### Results for films with (10-11) faces: work function and mean nearest-neighbour distance

The following table holds calculated work function and mean nearest-neighbour distance for 8 films with (10-11) faces. The calculations used PBE and were run in SIESTA.

\begin{tabular}{lrrrr}
\hline
crystal & crystal structure & film & work function (eV) & mean nearest-neighbour distance (Å) \\
\hline
LaGa2(10-11) & P6/mmm & 5.7 Å & 2.1 & 2.8010 \\
Ti2O(10-11) & – & 11 Å, Ti at the surface & 3.0 & 2.1049 \\
Ti2O3(10-11) & R-3c & 8.3 Å & 3.4 & 1.9221 \\
In(10-11) & R-3m & 8.6 Å & 3.7 & 3.2687 \\
Ti8Ni2O5(10-11) & – & 11 Å, Ni at the surface & 4.0 & 2.0703 \\
Ti8Co2O5(10-11) & – & 11 Å, Co at the surface & 4.0 & 2.0641 \\
IrTe2(10-11) & CdI2 type & 8.6 Å & 4.8 & 2.6432 \\
Ag2O(10-11) & CdI2 type & 12.1 Å & 5.2 & 2.2996 \\
\hline
\end{tabular}

Between work function and mean nearest-neighbour distance, the values in the table reveal no clear connection. The largest work function in the table belongs to Ag2O(10-11), the smallest work function to LaGa2(10-11).